The table below lists the electron affinity, mean nearest-neighbour distance and minimum direct gap of 9 films with (110) faces. All values were calculated with r2SCAN in VASP.

```
crystal      crystal structure                    film  electron affinity (eV)  mean nearest-neighbour distance (Å)  minimum direct gap (eV)
BP(110)            zinc blende                   9.6 Å                   5.029                                 1.93                      1.8
MgO(110)             rock salt                   8.8 Å                   2.187                                 2.03                      2.7
MgSe(110)          zinc blende                  16.8 Å                   3.150                                 2.54                      3.4
GaSb(110)          zinc blende                  11.0 Å                   4.017                                 2.64                      1.0
CsKF2(110)              P4/mmm                  11.4 Å                   0.311                                 2.74                      5.2
HgTe(110)                    –  7 Å, Te at the surface                   4.196                                 2.81                      1.0
PbS(110)             rock salt                  10.4 Å                   4.187                                 2.86                      0.3
Sr2SeS(110)             P4/mmm                   9.3 Å                   1.838                                 3.03                      2.9
PbTe(110)            rock salt                   9.1 Å                   3.725                                 3.06                      1.3
```

The largest minimum direct gap belongs to CsKF2(110) (5.2 eV), and the smallest to PbS(110) (0.3 eV). The electron affinity and the minimum direct gap tend to move in opposite directions: where the electron affinity is larger, the minimum direct gap is mostly smaller. Here is one case that does not fit: the electron affinity is 5.029 eV for BP(110) and 4.017 eV for GaSb(110), while the minimum direct gap is 1.8 eV for BP(110) and 1.0 eV for GaSb(110), so BP(110) has the larger minimum direct gap of the two.